## Density and mean nearest-neighbour distance of crystals of two elements

For 14 crystals of two elements I calculated the density and mean nearest-neighbour distance with LDA, using SIESTA, and collected the results below. Mean atomic mass comes from the formula alone, not from the calculations.

| crystal | structure | density (g/cm³) | mean nearest-neighbour distance (Å) | mean atomic mass (u) |
|---|---|---|---|---|
| Si3Ge | Cc | 3.513 | 2.35 | 39.22 |
| SrO2 | I4/mmm | 5.023 | 1.82 | 39.87 |
| ZrSi2 | Cmcm | 5.066 | 2.56 | 49.13 |
| InAs | zinc blende | 5.689 | 2.62 | 94.87 |
| In2Te3 | P3m1 | 5.692 | 2.80 | 122.49 |
| AlCu | P4/nmm | 5.904 | 2.47 | 45.26 |
| Ni3Sn | P6_3/mmc | 10.041 | 2.51 | 73.70 |
| V3W | Fm-3m | 10.471 | 2.59 | 84.17 |
| CuRh | P3m1 | 11.211 | 2.53 | 83.23 |
| AlPt | CsCl type | 13.059 | 2.64 | 111.03 |
| BeAu | P2_13 | 13.826 | 2.47 | 102.99 |
| Ag3Ir | Cu3Au type | 13.861 | 2.80 | 128.96 |
| TaW3 | Pm-3n | 18.839 | 2.60 | 183.12 |
| CuPt3 | P4/mmm | 19.497 | 2.63 | 162.20 |

Si3Ge and SrO2 have nearly the same mean atomic mass (39.22 u and 39.87 u) but clearly different values of mean nearest-neighbour distance: 2.35 Å and 1.82 Å. As a rule, though with exceptions, the mean nearest-neighbour distance is larger where the mean atomic mass is higher. This does not hold for BeAu and ZrSi2, though: the mean atomic mass of BeAu is higher (102.99 u compared with 49.13 u), yet its mean nearest-neighbour distance is smaller than that of ZrSi2 (2.47 Å compared with 2.56 Å).